Lattice parameter a and c-axis thermal expansion coefficient at 300 K of crystals of space group P-4m2

The table below lists the lattice parameter a and c-axis thermal expansion coefficient at 300 K of 15 crystals of space group P-4m2, all calculated with PBEsol in VASP 6.6.1.

| crystal | a (Å) | c-axis thermal expansion coefficient at 300 K (×10⁻⁶/K) |
|---|---|---|
| B2PN | 2.8860 | 2.13 |
| AlBN2 | 2.7956 | 2.14 |
| InBN2 | 2.9188 | 2.19 |
| B2AsN | 2.9732 | 2.35 |
| GeSiC2 | 3.1563 | 2.94 |
| Si3Ge | 3.8801 | 3.29 |
| AlBP2 | 3.4701 | 3.32 |
| Ga2PN | 3.5228 | 3.67 |
| Si2GeSn | 4.0749 | 4.36 |
| AlBAs2 | 3.6475 | 4.61 |
| GaBP2 | 3.4720 | 4.76 |
| SiGe3 | 3.9629 | 4.83 |
| SiGe2Sn | 4.1046 | 5.63 |
| GaBAs2 | 3.6488 | 6.31 |
| ZnBeS2 | 3.5886 | 6.73 |

The largest c-axis thermal expansion coefficient at 300 K in the table belongs to ZnBeS2, at 6.73 ×10⁻⁶/K, and the smallest to B2PN, at 2.13 ×10⁻⁶/K. If we compare the lattice parameter a with the c-axis thermal expansion coefficient at 300 K, we find that the two rise together for the most part. One exception is Si3Ge compared with GaBP2. Although the lattice parameter a of Si3Ge is larger, at 3.8801 Å against 3.4720 Å, its c-axis thermal expansion coefficient at 300 K of 3.29 ×10⁻⁶/K is smaller than the 4.76 ×10⁻⁶/K of GaBP2. Averaged over the 5 crystals that contain nitrogen, the c-axis thermal expansion coefficient at 300 K comes to 2.50 ×10⁻⁶/K. For the remaining crystals the mean is 4.68 ×10⁻⁶/K.